Outward shift of the neighbours and defect formation energy across tin vacancies

The numbers below are calculated, not measured: outward shift of the neighbours and defect formation energy for 10 tin vacancies, obtained with MACE-MPA-0 in MACE.

| crystal | crystal structure | defect | mean outward shift of neighbours (Å) | defect formation energy (eV) |
|---|---|---|---|---|
| Ge6SnC | P3m1 | Sn vacancy, cell of 31 atoms | 0.34 | 3.353 |
| SnSiO4 | I4_1/amd | Sn vacancy, cell of 35 atoms | 0.11 | 10.557 |
| GeSn3O8 | Cmmm | Sn vacancy (site 2 of 2), cell of 23 atoms | 0.11 | 11.277 |
| ZrTiPt2Sn2 | R3m | Sn vacancy (4-fold site), cell of 23 atoms | 0.02 | 3.574 |
| Zr3Sn | Pm-3n | Sn vacancy, cell of 31 atoms | -0.01 | 2.326 |
| Cu2ZnSnS4 | I-4 | Sn vacancy, cell of 31 atoms | -0.03 | 2.956 |
| TiSn3S8 | R-3m | Sn vacancy, cell of 23 atoms | -0.19 | 2.381 |
| Zn2HgSn3P6 | P-4m2 | Sn vacancy (site 2 of 2), cell of 23 atoms | -0.26 | 4.108 |
| Si3Ge3Sn2 | Pm | Sn vacancy (site 1 of 2), cell of 31 atoms | -0.47 | 1.444 |
| Ge7Sn | P-43m | Sn vacancy, cell of 31 atoms | -0.48 | 1.813 |

Looking down the columns, crystals with a higher defect formation energy usually also show a larger outward shift of the neighbours. For the Sn vacancy in Zn2HgSn3P6 and the Sn vacancy in Zr3Sn, the defect formation energy is 4.108 eV and 2.326 eV, and the outward shift of the neighbours is -0.26 Å and -0.01 Å. Here the crystal with the higher defect formation energy has the smaller outward shift of the neighbours, against the tendency.